# Computed surface energy, mean nearest-neighbour distance and density of states near the Fermi level across films with (0001) faces

For 11 films with (0001) faces, I calculated surface energy, mean nearest-neighbour distance and density of states near the Fermi level with r2SCAN in the unnamed code, and the table collects them.

```
crystal         crystal structure    film  surface energy (J/m²)  mean nearest-neighbour distance (Å)  DOS within 0.2 eV of the Fermi level (states/eV per atom)
Ru3Mo(0001)              P6_3/mmc   6.4 Å                  2.678                                 2.59                                                      1.137
Ti(0001)                   P6/mmm  12.1 Å                  2.028                                 2.66                                                      0.832
Ni(0001)                     R-3m  12.0 Å                  2.008                                 2.45                                                      1.005
Ti4Al3(0001)               P6_3/m   9.0 Å                  1.883                                 2.72                                                      0.991
Al4CoIr2(0001)               R-3m  13.3 Å                  1.621                                 2.48                                                      0.506
Cu(0001)                      hcp   8.2 Å                  1.564                                 2.51                                                      0.348
Ni3S2(0001)                   R32   7.1 Å                  1.433                                 2.20                                                      0.971
Pt2Si3(0001)             P6_3/mmc   6.1 Å                  1.280                                 2.41                                                      0.303
Nb3S4(0001)                P6_3/m   6.7 Å                  1.117                                 2.40                                                      0.479
Cu3Sn(0001)              P6_3/mmc   8.4 Å                  1.016                                 2.60                                                      0.269
Ag(0001)                 P6_3/mmc   7.1 Å                  0.889                                 2.89                                                      0.283
```

The highest density of states near the Fermi level in the table belongs to Ru3Mo(0001) at 1.137 states/eV per atom, and the lowest to Cu3Sn(0001) at 0.269 states/eV per atom. In general, a higher surface energy comes with a higher density of states near the Fermi level in this table.

Ti(0001) goes against this: its surface energy is higher than that of Ti4Al3(0001) (2.028 J/m² against 1.883 J/m²), yet its density of states near the Fermi level is lower, 0.832 states/eV per atom against 0.991 states/eV per atom. One more exception concerns Al4CoIr2(0001) and Ni3S2(0001). The surface energy is 1.621 J/m² for Al4CoIr2(0001) and 1.433 J/m² for Ni3S2(0001), so the surface energy of Al4CoIr2(0001) is higher. Even so, Al4CoIr2(0001) ends up with a density of states near the Fermi level of 0.506 states/eV per atom, which is lower than the 0.971 states/eV per atom of Ni3S2(0001).